**Electron affinity, minimum direct gap and ionisation energy for films with (110) faces**

Calculations with HSE06@PBE in GPAW provided the electron affinity, minimum direct gap and ionisation energy for the 19 films with (110) faces in the following table. Structural relaxation preceded the calculations and was done with r2SCAN.

| crystal | crystal structure | film | electron affinity (eV) | minimum direct gap (eV) | ionisation energy (eV) |
|---|---|---|---|---|---|
| RbNaF2(110) | P4/mmm | 5.3 Å | 0.83 | 6.3 | 7.157 |
| KCl(110) | rock salt | 8.8 Å | 1.21 | 5.6 | 6.828 |
| HfSnO4(110) | I4_1md | 4.8 Å | 4.96 | 4.1 | 9.004 |
| TlI(110) | CsCl type | 14.9 Å | 3.60 | 2.6 | 5.961 |
| Cs2SnCl6(110) | Fm-3m | 3.7 Å | 3.47 | 4.5 | 7.987 |
| Zn2CdS3(110) | Cmc2_1 | 5.8 Å | 3.41 | 3.4 | 6.806 |
| Li2S(110) | antifluorite | 10.1 Å | 1.72 | 4.4 | 6.116 |
| SrCl2(110) | fluorite | 17.1 Å | 1.29 | 5.9 | 7.145 |
| SiGe(110) | zinc blende | 15.7 Å, H-capped | 3.29 | 1.5 | 4.722 |
| ZnO(110) | zinc blende | 8.1 Å | 4.51 | 2.9 | 7.390 |
| CdSe(110) | zinc blende | 4.3 Å | 3.63 | 2.7 | 6.298 |
| Cd3SeS2(110) | Cmc2_1 | 18.8 Å | 4.39 | 2.1 | 6.530 |
| AlN(110) | zinc blende | 4.7 Å | 3.19 | 3.5 | 6.047 |
| ZnTe(110) | zinc blende | 17.1 Å | 3.26 | 2.4 | 5.625 |
| SiO2(110) | rutile | 5.9 Å | 3.22 | 6.2 | 9.471 |
| Si2N2O(110) | Cmc2_1 | 14.2 Å | 2.40 | 5.5 | 7.667 |
| HfO2(110) | I4_1/amd | 8.4 Å | 2.08 | 5.5 | 7.565 |
| AlAs(110) | zinc blende | 4.0 Å | 3.40 | 2.9 | 6.115 |
| Sr2SeS(110) | P4/mmm | 9.3 Å | 1.71 | 3.5 | 5.189 |

The minimum direct gap ranges from 1.5 eV for SiGe(110) to 6.3 eV for RbNaF2(110). In general, a higher ionisation energy goes with a larger minimum direct gap in this table, though not in every case. Compared with Sr2SeS(110), Cd3SeS2(110) has the higher ionisation energy (6.530 eV against 5.189 eV), but its minimum direct gap, 2.1 eV, is smaller than the 3.5 eV of Sr2SeS(110). A further exception is found for HfSnO4(110) and SrCl2(110): HfSnO4(110) has the higher ionisation energy (9.004 eV against 7.145 eV), yet its minimum direct gap is smaller, at 4.1 eV compared with 5.9 eV for SrCl2(110).